Calculated band gap, electron affinity and ionisation energy for films with (11-20) faces

For 10 films with (11-20) faces, we calculated the band gap, electron affinity and ionisation energy with WC, using SIESTA, and collect the results here. Before these calculations, the crystal structures were relaxed with r2SCAN.

| crystal | crystal structure | film | band gap (eV) | electron affinity (eV) | ionisation energy (eV) |
|---|---|---|---|---|---|
| YAlO3(11-20) | R-3c | 10.6 Å | 4.15 | 2.320 | 6.466 |
| Zn5Te4Se(11-20) | R3m | 6.4 Å | 1.80 | 3.580 | 5.378 |
| MgZn4Te5(11-20) | R3m | 6.5 Å | 1.85 | 3.508 | 5.360 |
| AlGa2As3(11-20) | P3m1 | 10.0 Å | 0.80 | 4.191 | 4.995 |
| K4HgP2(11-20) | R-3m | 8.4 Å | 0.42 | 1.650 | 2.070 |
| In5As4P(11-20) | R3m | 4.3 Å | 1.71 | 3.460 | 5.174 |
| TiSiC2(11-20) | P3m1 | 8.1 Å | 0.97 | 3.113 | 4.079 |
| GaAlN2(11-20) | P3m1 | 7.9 Å | 2.17 | 3.472 | 5.641 |
| GaInO3(11-20) | R3c | 5.3 Å | 1.35 | 5.366 | 6.712 |
| Ga2In3As5(11-20) | R3m | 6.3 Å | 0.47 | 4.509 | 4.977 |

The largest band gap in the table belongs to YAlO3(11-20) (4.15 eV), the smallest to K4HgP2(11-20) (0.42 eV). Broadly, a larger band gap goes with a higher ionisation energy in this set. Compare MgZn4Te5(11-20) and GaInO3(11-20): MgZn4Te5(11-20) has the larger band gap, 1.85 eV against 1.35 eV, yet its ionisation energy of 5.360 eV is lower than the 6.712 eV found for GaInO3(11-20). Taken as a group, the 3 crystals that contain aluminium have a mean band gap of 2.37 eV, while the others have one of 1.22 eV.